A table of effective electron masses for crystals of space group R3m that contain selenium

We calculated the effective electron masses for 12 crystals of space group R3m that contain selenium and collected the results in the table below. The method was r2SCAN+rVV10, and the program was VASP. All structures had been relaxed with PBE+D3(BJ) before we ran the calculations described here. The mean atomic mass in the table was not a result of the calculations. It followed directly from the chemical formula.

```
crystal        electron mass (mₑ)  mean atomic mass (u)
GaInSeS                      0.15                  73.9
ScAsTeSe2                    1.01                  81.1
Mo2TeSe2S                    0.67                  84.9
In2SeS                       0.13                  85.2
GaInSe2                      0.11                  85.6
ScInTeSe2                    0.43                  89.1
Sb2TeSeS                     0.13                  96.4
InSbTeSe2                    0.21                 104.4
ScBiTeSe2                    0.71                 107.9
In2TeSe                      0.07                 109.1
InBi2SbSe6                   0.17                 112.8
Bi2Sb2Te2Se3S                0.15                 118.6
```

- Looking down the effective electron mass column, we found the largest value for ScAsTeSe2 (1.01 mₑ) and the smallest for In2TeSe (0.07 mₑ).
- We looked for a trend between the effective electron mass and the mean atomic mass and did not find one in this table.
- We split the table into two groups. The 3 crystals that contain scandium had a mean effective electron mass of 0.72 mₑ, and the rest had a mean of 0.20 mₑ.